## Maximum atomic spin moment, density and volume per atom of crystals that contain chromium

Unnamed-code calculations at the PBEsol level gave the maximum atomic spin moment, density and volume per atom of 10 crystals that contain chromium shown in the table.

| crystal | max. spin moment of an atom (μB) | density (g/cm³) | volume per atom (Å³) |
|---|---|---|---|
| V2CrRh5 (Imm2) | 1.232 | 10.6 | 13.0 |
| MnCrAs2 (Pmc2_1) | 1.890 | 7.7 | 13.8 |
| Cr2CoO4 (spinel) | 2.290 | 5.4 | 10.0 |
| NaCrF4 (Cmmm) | 2.307 | 3.3 | 12.8 |
| TiTa2CrO8 (Imm2) | 2.369 | 7.5 | 10.9 |
| Nb3CrS6 (P6_322) | 2.457 | 5.2 | 16.8 |
| CrPdPt2 (P4/mmm) | 2.687 | 16.0 | 14.3 |
| MgCr4CdSe8 (F-43m) | 2.800 | 5.4 | 21.5 |
| K2CrF4 (I4/mmm) | 2.977 | 3.0 | 16.2 |
| Cr3Te4 (C2/m) | 3.136 | 6.9 | 23.0 |

Of all crystals in the table, Cr3Te4 has the largest volume per atom, at 23.0 Å³. Cr2CoO4 has the smallest, at 10.0 Å³. For most crystals in the table, a larger volume per atom corresponds to a larger maximum atomic spin moment.

MnCrAs2 has a larger volume per atom than TiTa2CrO8 (13.8 Å³ against 10.9 Å³), but its maximum atomic spin moment is smaller (1.890 μB against 2.369 μB). For V2CrRh5 and NaCrF4, the volume per atom is nearly the same (13.0 Å³, 12.8 Å³), whereas the maximum atomic spin moment is 1.232 μB for V2CrRh5 and 2.307 μB for NaCrF4.